**The formation energy, band gap and Fermi velocity of crystals that contain aluminium**

Below, the formation energy, band gap and Fermi velocity of 10 crystals that contain aluminium are shown. These values were obtained from revTPSS calculations in VASP.

| crystal | structure | formation energy (eV/atom) | band gap (eV) | mean Fermi velocity (×10⁵ m/s) |
|---|---|---|---|---|
| AlSb | rock salt | 0.038 | 0.0 | 9.0 |
| AlSb | Cmcm | 0.006 | 0.0 | 8.7 |
| TiAl | P4/mmm | -0.426 | 0.0 | 3.8 |
| AlCu2Rh | P4/mmm | -0.434 | 0.0 | 6.5 |
| ScAl2 | P6/mmm | -0.464 | 0.0 | 5.5 |
| AlGaRu2 | P4/mmm | -0.511 | 0.0 | 4.5 |
| AlGaNi2 | P4/mmm | -0.570 | 0.0 | 7.0 |
| AlCo | CsCl type | -0.609 | 0.0 | 2.9 |
| AlGaIr2 | P4/mmm | -0.706 | 0.0 | 3.6 |
| Al2RhIr | P4/mmm | -1.016 | 0.0 | 4.5 |

Of all entries, the formation energy of AlSb (rock salt) is highest (0.038 eV/atom). That of Al2RhIr is lowest (-1.016 eV/atom). Crystals with a higher Fermi velocity mostly have a higher formation energy as well. This is a tendency, not a strict rule. Against this tendency, the formation energy of AlGaNi2 (-0.570 eV/atom) is lower than that of TiAl (-0.426 eV/atom), although AlGaNi2 has a higher Fermi velocity (7.0 ×10⁵ m/s against 3.8 ×10⁵ m/s).